# Calculated density of states near the Fermi level and Fermi velocity of crystals with the Heusler structure

We report the density of states near the Fermi level and Fermi velocity of 15 crystals with the Heusler structure, calculated at the r2SCAN level with VASP. The crystal structures were relaxed beforehand with PBEsol. Unlike the other columns, the mean atomic mass follows from the composition.

| crystal | mean atomic mass (u) | DOS within 0.2 eV of the Fermi level (states/eV per atom) | mean Fermi velocity (×10⁵ m/s) |
|---|---|---|---|
| MgZnCu2 | 54 | 0.25 | 12.74 |
| LiCdAg2 | 84 | 0.29 | 12.34 |
| HfAlAu2 | 150 | 0.28 | 8.57 |
| MnPd2Ge | 85 | 0.40 | 7.23 |
| LiIn2Ru | 84 | 0.47 | 6.78 |
| ScAlNi2 | 47 | 0.55 | 5.17 |
| ScInNi2 | 69 | 0.58 | 5.13 |
| TaNbSi2 | 83 | 0.74 | 4.96 |
| ScGaNi2 | 58 | 0.57 | 4.91 |
| CdRh2Sn | 109 | 0.57 | 4.00 |
| ScNi2Sn | 70 | 0.58 | 3.94 |
| Co2WSi | 82 | 0.37 | 3.67 |
| TiNi2Au | 91 | 0.94 | 3.39 |
| TiGaNi2 | 59 | 0.78 | 3.03 |
| CrCo2Si | 49 | 0.48 | 2.42 |

MgZnCu2 shows the highest Fermi velocity in the table, at 12.74 ×10⁵ m/s, while CrCo2Si shows the lowest, at 2.42 ×10⁵ m/s. Crystals with a higher Fermi velocity tend to have a lower density of states near the Fermi level. TaNbSi2 and CrCo2Si go against this trend: TaNbSi2 has the higher Fermi velocity of the two (4.96 ×10⁵ m/s against 2.42 ×10⁵ m/s), yet its density of states near the Fermi level is higher (0.74 states/eV per atom against 0.48 states/eV per atom). On average, the Fermi velocity is 3.68 ×10⁵ m/s for the 3 crystals that contain silicon and 6.44 ×10⁵ m/s for the others. Down a single group of the periodic table, the Fermi velocity goes up and down: ScAlNi2 5.17 ×10⁵ m/s, ScGaNi2 4.91 ×10⁵ m/s, ScInNi2 5.13 ×10⁵ m/s.